The elastic constant C12, density, transverse speed of sound and mean nearest-neighbour distance of crystals of space group P4/mmm

UPET 0.3.1 was used with PET-OMat-S to calculate the elastic constant C12, density, transverse speed of sound and mean nearest-neighbour distance of 14 crystals of space group P4/mmm. The table gives the results.

\begin{tabular}{lrrrr}
\hline
crystal & C12 (GPa) & density (g/cm³) & transverse speed of sound (km/s) & mean nearest-neighbour distance (Å) \\
\hline
La2CuAg & 39 & 7.112 & 1.618 & 3.2065 \\
Mn4Al5Ni & 63 & 5.277 & 3.994 & 2.5807 \\
InPd2Sn & 81 & 9.984 & 1.346 & 2.8890 \\
Ti3TaCu2 & 86 & 7.987 & 2.348 & 2.7291 \\
LuPtSn2 & 104 & 11.690 & 1.583 & 3.1117 \\
Al4CoNiPt2 & 111 & 9.553 & 2.550 & 2.6001 \\
Fe2Ni2Pt5Si & 115 & 14.852 & 1.962 & 2.6238 \\
Al6CoPtRh4 & 121 & 8.531 & 2.915 & 2.5794 \\
Ca2TiRuO6 & 140 & 4.567 & 4.156 & 2.0985 \\
TaRu3Si2 & 141 & 10.916 & 2.893 & 2.5604 \\
LiAl3Ni12 & 144 & 7.395 & 3.178 & 2.4960 \\
AlCo5Si4 & 166 & 6.564 & 2.748 & 2.3901 \\
TaCo6W & 178 & 12.629 & 3.194 & 2.5322 \\
V2SiN & 209 & 5.045 & 3.666 & 2.2731 \\
\hline
\end{tabular}

For V2SiN, the elastic constant C12 is 209 GPa. No other crystal here reaches that. At the other end stands La2CuAg, with 39 GPa. Crystals with a higher elastic constant C12 mostly have a smaller mean nearest-neighbour distance. Check TaCo6W and Ca2TiRuO6 for yourself. TaCo6W has the higher elastic constant C12 (178 GPa, against 140 GPa for Ca2TiRuO6), yet its mean nearest-neighbour distance (2.5322 Å) is larger than that of Ca2TiRuO6 (2.0985 Å). LuPtSn2 and Mn4Al5Ni form another exception. LuPtSn2 has the higher elastic constant C12, 104 GPa against 63 GPa. Its mean nearest-neighbour distance is nonetheless larger, 3.1117 Å against 2.5807 Å. With 140 GPa and 141 GPa, the elastic constant C12 of Ca2TiRuO6 and TaRu3Si2 is nearly the same. The mean nearest-neighbour distance of Ca2TiRuO6 is 2.0985 Å, that of TaRu3Si2 is 2.5604 Å. 4 crystals in the table contain silicon. Their mean elastic constant C12 is 158 GPa. The others average 107 GPa.

Calculations of this kind do not show whether all these crystals can be made. Some exist only on paper.